## Films that contain potassium and their computed ionisation energy and minimum direct gap

We calculated ionisation energy and minimum direct gap for 13 films that contain potassium. The method was PBEsol, and the program was GPAW.

```
crystal          crystal structure                    film  ionisation energy (eV)  minimum direct gap (eV)
KMg3In2Bi3(100)                  –  7 Å, In at the surface                     4.5                    0.167
K3Sb(110)                    Fm-3m                   8.9 Å                     2.8                    0.273
K4NiPtH4(110)               P4/mmm                   5.7 Å                     2.2                    0.419
KMgAs(11-20)                P6_3mc                   8.9 Å                     2.7                    0.715
KSr2AsI2(11-20)              P-6m2                   9.0 Å                     3.2                    0.786
K2S3(100)                   Cmc2_1                  10.7 Å                     4.7                    1.390
Cs2RbKS6(010)                   Cm                   7.6 Å                     4.4                    1.637
K3SbS4(001)                  I-43m                  15.3 Å                     5.8                    2.101
KBrO4(001)                  I4_1/a                   6.5 Å                     7.6                    3.304
K5Br2Cl3(100)                 Immm                   9.0 Å                     5.8                    4.203
KCSN(010)                     Pbcm                   6.6 Å                     6.2                    4.320
KGaF4(100)                   I-4m2                  14.9 Å                     8.5                    4.692
K3Na2Cl5(010)                 Immm                   6.1 Å                     6.3                    4.980
```

K3Na2Cl5(010) has the largest minimum direct gap in the table, at 4.980 eV. KMg3In2Bi3(100) has the smallest, at 0.167 eV. Where the ionisation energy is higher, the minimum direct gap is usually larger too. One exception involves KMg3In2Bi3(100) and KMgAs(11-20). Of the two, KMg3In2Bi3(100) has the higher ionisation energy, 4.5 eV to 2.7 eV. Its minimum direct gap, at 0.167 eV, is smaller than the 0.715 eV of KMgAs(11-20).